# Computed maximum zone-centre phonon frequency without LO shift, minimum optical phonon frequency and lattice parameter a for a set of crystals of space group Pm-3n

A table of 12 crystals of space group Pm-3n is given below, with the maximum zone-centre phonon frequency without LO shift, minimum optical phonon frequency and lattice parameter a of each. These quantities were computed with PET-OMat-S, and UPET 0.3.1 was used for the calculations.

\begin{tabular}{lrrr}
\hline
crystal & max. phonon at Γ, no LO shift (cm⁻¹) & min. optical phonon at Γ (cm⁻¹) & a (Å) \\
\hline
LiTa3 & 446 & 65.46 & 5.162 \\
V3Au & 271 & 75.87 & 4.873 \\
Zr3Au & 231 & 83.13 & 5.532 \\
AlW3 & 342 & 113.38 & 5.003 \\
Mn3Ga & 302 & 119.58 & 4.530 \\
AgMo3 & 226 & 76.77 & 5.042 \\
Ta3Au & 220 & 60.37 & 5.234 \\
AuHg3 & 134 & -33.08 & 5.699 \\
Ta3Si & 248 & 79.14 & 5.130 \\
Nb3Co & 304 & 120.52 & 5.091 \\
V3Si & 337 & 161.31 & 4.702 \\
Nb3Au & 235 & 65.62 & 5.243 \\
\hline
\end{tabular}

For AuHg3, the lattice parameter a is largest in the table, at 5.699 Å. For Mn3Ga, it is smallest, at 4.530 Å. When the crystals are compared in pairs, the one with the larger lattice parameter a usually has the lower minimum optical phonon frequency.

The trend does not hold everywhere. Compared with LiTa3, Zr3Au has a larger lattice parameter a (5.532 Å against 5.162 Å), but its minimum optical phonon frequency is higher (83.13 cm⁻¹ against 65.46 cm⁻¹). When the mean lattice parameter a is taken separately, 5.316 Å is obtained for the 5 crystals that contain gold and 4.951 Å for the others. The series V3Au 4.873 Å, Nb3Au 5.243 Å, Ta3Au 5.234 Å shows that moving one element down its group of the periodic table does not always shift the lattice parameter a the same way.

In the table of phonon frequencies, a negative value is used to stand for an imaginary frequency. Such a frequency indicates that the structure is not stable in this form.